Maximum shift of a host atom, gap between filled and empty levels and outward shift of the neighbours of point defects in crystals that contain tellurium

All values in the following table come from PBE calculations in VASP 6.6.1 and give the maximum shift of a host atom, gap between filled and empty levels and outward shift of the neighbours of 8 point defects in crystals that contain tellurium.

```
crystal      crystal structure                                                    defect  max. shift of a host atom (Å)  gap between filled and empty levels (eV)  mean outward shift of neighbours (Å)
Bi3SbTe6                     –  Sb-on-Bi antisite (site 2 of 3), sheet, cell of 20 atoms                          0.085                                     0.776                                  -0.1
BiSbTe3                      –                Sb-on-Bi antisite, sheet, cell of 35 atoms                          0.102                                     0.704                                  -0.1
Sc2Te2Se                     –                Te-on-Se antisite, sheet, cell of 35 atoms                          0.104                                     0.367                                   0.1
Sb2Te3                       –  Sb-on-Te antisite (3-fold site), sheet, cell of 35 atoms                          0.151                                     0.000                                  -0.1
Zn3Cd3TeS5                P3m1         Zn-on-Cd antisite (site 3 of 3), cell of 36 atoms                          0.195                                     0.130                                  -0.2
InAgTeSe            I2_12_12_1                              In vacancy, cell of 31 atoms                          0.272                                     0.000                                  -0.2
Ge2Sn4Te5Se               P3m1         Ge-on-Te antisite (site 1 of 5), cell of 36 atoms                          0.339                                     0.000                                  -0.3
RbLiCu2Te2               P-3m1                       Cu-on-Li antisite, cell of 24 atoms                          0.825                                     0.308                                  -0.1
```

Although the maximum shift of a host atom of the Sb-on-Bi antisite in BiSbTe3 (0.102 Å) is almost equal to that of the Te-on-Se antisite in Sc2Te2Se (0.104 Å), the two crystals differ markedly in gap between filled and empty levels: 0.704 eV against 0.367 eV. Crystals with a larger maximum shift of a host atom mostly have a smaller gap between filled and empty levels, although the trend is not strict. The Cu-on-Li antisite in RbLiCu2Te2 and the Sb-on-Te antisite in Sb2Te3 break the pattern: the Cu-on-Li antisite in RbLiCu2Te2 has the larger maximum shift of a host atom of the two (0.825 Å versus 0.151 Å), and still its gap between filled and empty levels (0.308 eV) is larger than that of the Sb-on-Te antisite in Sb2Te3 (0.000 eV). For the 3 crystals that contain antimony, the gap between filled and empty levels averages 0.493 eV, whereas the other crystals come to 0.161 eV on average.